Maximum atomic spin moment and density of states near the Fermi level in point defects in crystals that contain iron

Here are 10 point defects in crystals that contain iron, each with its maximum atomic spin moment and density of states near the Fermi level. None of these numbers is measured. They come from HSE06 calculations that I ran in the unnamed plane-wave code. All structures were first relaxed with PBEsol, and the calculations start from those.

| crystal | crystal structure | defect | max. spin moment of an atom (μB) | DOS within 0.4 eV of the Fermi level (states/eV per atom) |
|---|---|---|---|---|
| Fe11Si5 | Pm-3m | Co-doped, cell of 32 atoms | 3.0 | 0.37 |
| Fe | fcc | close pair of Ir dopants, cell of 27 atoms | 3.0 | 0.49 |
| FePd3 | Cu3Au type | Au-doped, cell of 32 atoms | 3.8 | 0.37 |
| FeNi3 | Cu3Au type | Ir-doped, cell of 32 atoms | 3.5 | 0.23 |
| FeCo2Si | Heusler | Al-doped, cell of 32 atoms | 3.3 | 0.11 |
| Fe2Co3Ge | P-3m1 | Ni-doped, cell of 36 atoms | 3.3 | 0.10 |
| Zr6Al2Fe | P-62m | Fe-on-Zr antisite (13-fold site), cell of 27 atoms | 3.4 | 0.72 |
| Fe6Ge2B | P-62m | Ge vacancy, cell of 26 atoms | 3.0 | 0.31 |
| Fe5SiB2 | I4/mcm | Ge-doped, cell of 32 atoms | 2.8 | 0.28 |
| FeNiPt2 | P4/mmm | 25% Co | 3.7 | 0.26 |

The maximum atomic spin moment tells me little about the density of states near the Fermi level here. The two do not seem to be related in any clear way. If I sort the table by density of states near the Fermi level, the Fe-on-Zr antisite in Zr6Al2Fe comes out on top at 0.72 states/eV per atom and Ni-doped Fe2Co3Ge at the bottom at 0.10 states/eV per atom.